We calculated the ionisation energy and band gap of 15 films with (11-20) faces. The method was PBE+D3(BJ), and the runs were done in VASP. Before these calculations, the crystal structures had been relaxed. The method for that was r2SCAN.

| crystal | crystal structure | film | ionisation energy (eV) | band gap (eV) |
|---|---|---|---|---|
| AlGa2InSb4(11-20) | R3m | 11.0 Å | 4.591 | 0.6 |
| Al4GaSb5(11-20) | R3m | 8.7 Å | 4.799 | 0.8 |
| GaInAs2(11-20) | R3m | 12.5 Å | 4.856 | 0.7 |
| In5Sb2P3(11-20) | R3m | 6.5 Å | 4.955 | 0.5 |
| Ga2BAs3(11-20) | P3m1 | 7.7 Å | 4.976 | 0.8 |
| AlInSbP(11-20) | R3m | 10.8 Å | 4.989 | 0.8 |
| Al4Sb3As(11-20) | R3m | 6.4 Å | 5.031 | 0.2 |
| Cd2PI(11-20) | P3m1 | 8.7 Å | 5.268 | 1.4 |
| InN(11-20) | wurtzite | 7.1 Å | 5.290 | 0.5 |
| Hg3TeS2(11-20) | P3m1 | 4.4 Å | 5.335 | 1.3 |
| AlGaInAs3(11-20) | P3m1 | 4.1 Å | 5.345 | 1.8 |
| KSrCO3F(11-20) | P-6m2 | 13.1 Å | 5.425 | 3.6 |
| GaAs(11-20) | wurtzite | 4.1 Å | 5.494 | 1.8 |
| Al5SbAs3P(11-20) | R3m | 4.0 Å | 5.612 | 1.9 |
| MgZnSe2(11-20) | P3m1 | 10.4 Å | 5.905 | 2.3 |

MgZnSe2(11-20) has the highest ionisation energy here, 5.905 eV. AlGa2InSb4(11-20) has the lowest, 4.591 eV. The ionisation energy and the band gap tend to move together. A higher ionisation energy usually comes with a larger band gap. There can be exceptions. Not every pair follows this. For Al4Sb3As(11-20), the ionisation energy is 5.031 eV, above the 4.799 eV of Al4GaSb5(11-20). But the band gap of Al4Sb3As(11-20) is 0.2 eV, which is smaller than the 0.8 eV of Al4GaSb5(11-20). The same thing happens with InN(11-20) and Ga2BAs3(11-20). InN(11-20) has an ionisation energy of 5.290 eV, and Ga2BAs3(11-20) has 4.976 eV. That gives InN(11-20) the higher ionisation energy. But in band gap it is 0.5 eV against 0.8 eV, so InN(11-20)'s band gap is smaller.